For this numerical experiment the gap between filled and empty levels, maximum shift of a host atom and defect formation energy of 20 point defects in crystals that contain sulfur were calculated with PBE+D3(BJ), using the unnamed plane-wave code, and the results are collected in the following table.

| crystal | crystal structure | defect | gap between filled and empty levels (eV) | max. shift of a host atom (Å) | defect formation energy (eV) |
|---|---|---|---|---|---|
| LiH3CS3 | Pna2_1 | C vacancy, cell of 63 atoms | 1.67 | 1.84 | −0.3 |
| HfSnSe2S2 | P3m1 | Sn vacancy, cell of 23 atoms | 0.60 | 1.73 | 3.0 |
| SnS2 | CdI2 type | S interstitial, +1.6% biaxial strain in the (0001) plane, cell of 28 atoms | 0.53 | 1.49 | 2.1 |
| GaS | R-3m | Ga vacancy, +2.4% biaxial strain in the (0001) plane, cell of 63 atoms | 0.00 | 1.20 | 1.1 |
| WMoSe3S | Cm | Mo interstitial, cell of 25 atoms | 0.00 | 1.00 | 2.9 |
| InS | C2/m | S interstitial, +1% biaxial strain in the (001) plane, cell of 37 atoms | 0.80 | 0.81 | 2.0 |
| WMoSeS3 | P3m1 | O interstitial, cell of 25 atoms | 0.59 | 0.75 | 1.6 |
| Al2SeS | P-6m2 | Al-on-S antisite, cell of 72 atoms | 0.00 | 0.49 | 4.7 |
| Sb2Te2S | R3m | Sb vacancy (3-fold site), cell of 34 atoms | 0.00 | 0.29 | 1.7 |
| In4Te2SeS | P3m1 | S vacancy, cell of 31 atoms | 0.15 | 0.28 | 2.7 |
| Mo4Te3S5 | P3m1 | Mo vacancy (site 1 of 4), cell of 35 atoms | 0.00 | 0.21 | 4.0 |
| Al8Se7S | Cm | Li interstitial, cell of 33 atoms | 0.00 | 0.16 | −0.4 |
| In4TeSe2S | P3m1 | Se-on-Te antisite (site 2 of 2), cell of 48 atoms | 0.18 | 0.08 | −0.6 |
| MoS2 | P6_3/mmc | Li interstitial, cell of 25 atoms | 0.00 | 0.08 | −0.7 |
| Mo4SeS7 | P3m1 | H interstitial, cell of 49 atoms | 0.00 | 0.08 | 1.6 |
| WSeS | P-6m2 | S vacancy (site 1 of 2), cell of 47 atoms | 0.33 | 0.06 | 3.7 |
| W3MoS8 | Imm2 | S vacancy (site 2 of 4), cell of 23 atoms | 0.43 | 0.05 | 3.5 |
| WMoSe2S2 | P3m1 | Se vacancy (site 1 of 4), cell of 35 atoms | 0.19 | 0.04 | 2.9 |
| Zr3Se4S2 | P-3m1 | Se-on-Zr antisite (next to 6 Se), cell of 36 atoms | 0.28 | 0.04 | 4.9 |
| Mo4TeSe4S3 | Cm | S-on-Se antisite (site 3 of 4), cell of 24 atoms | 0.61 | 0.02 | −0.5 |

Sorting the crystals by maximum shift of a host atom does not bring their gap between filled and empty levels into any recognizable order.

The defects are neutral, and their energies refer to atoms exchanged with the pure elements.